## Computed density of states near the Fermi level, volume per atom and density of crystals of three elements

What you see in the table are the density of states near the Fermi level, volume per atom and density of 10 crystals of three elements, calculated with LDA using SIESTA 5.4.2.

\begin{tabular}{lrrr}
\hline
crystal & DOS within 0.2 eV of the Fermi level (states/eV per atom) & volume per atom (Å³) & density (g/cm³) \\
\hline
NaAlSi (P4/nmm) & 0.14 & 19.8 & 2.19 \\
Zn2BiBr (P3m1) & 0.18 & 29.5 & 5.91 \\
InB4Sb5 (Cm) & 0.10 & 20.3 & 6.28 \\
TiMoGe (R3m) & 0.90 & 16.9 & 7.08 \\
TiTaAl2 (Cmmm) & 0.60 & 15.6 & 7.51 \\
AlNiCu2 (F-43m) & 0.38 & 11.2 & 7.87 \\
Ta2Nb3P5 (R-3m) & 0.64 & 15.6 & 8.48 \\
ZrZnNi4 (F-43m) & 0.58 & 12.0 & 9.02 \\
VPt2Te6 (C2/m) & 0.63 & 24.6 & 9.07 \\
Fe2Ni3Pt3 (Pmmm) & 0.92 & 12.3 & 14.79 \\
\hline
\end{tabular}

Roughly speaking, the crystals that have the higher density of states near the Fermi level are also the ones with the higher density, though there are exceptions. One pair that breaks the pattern is TiMoGe and ZrZnNi4. The density of states near the Fermi level of TiMoGe is 0.90 states/eV per atom and that of ZrZnNi4 is 0.58 states/eV per atom, yet the density of TiMoGe, 7.08 g/cm³, is lower than the 9.02 g/cm³ of ZrZnNi4. The 3 crystals that contain nickel have a mean density of 10.56 g/cm³. For the rest, the mean is 6.65 g/cm³. If you scan the density column, the top value belongs to Fe2Ni3Pt3 with 14.79 g/cm³ and the bottom value to NaAlSi with 2.19 g/cm³.